Results for crystals of space group Cmmm that contain oxygen: band gaps

For 11 crystals of space group Cmmm that contain oxygen, the band gaps were calculated with LAK using VASP 6.6.1. The results are tabulated below. Geometry: relaxed with LDA prior to the calculations recorded here. Mean atomic masses were taken from the formulas, not from the calculations.

| crystal | band gap (eV) | mean atomic mass (u) |
|---|---|---|
| Ta2O5 | 2.928 | 63.13 |
| Hf2TaWO8 | 0.000 | 70.81 |
| Ti2SnPb3O9 | 2.949 | 65.34 |
| ZrSi3O8 | 3.729 | 25.29 |
| HfTi2Pb3O9 | 2.688 | 69.32 |
| TiWO4 | 0.000 | 49.28 |
| ZrTi2Pb3O9 | 2.669 | 63.50 |
| HfSnO4 | 3.501 | 60.20 |
| Hf3TiO8 | 3.309 | 59.28 |
| VRuO4 | 0.000 | 36.00 |
| TaRuO4 | 0.000 | 57.67 |

The 3 crystals that contain tantalum had a mean band gap of 0.976 eV. The others had a mean of 2.356 eV. No clear relation between the mean atomic mass and the band gap was seen in this table.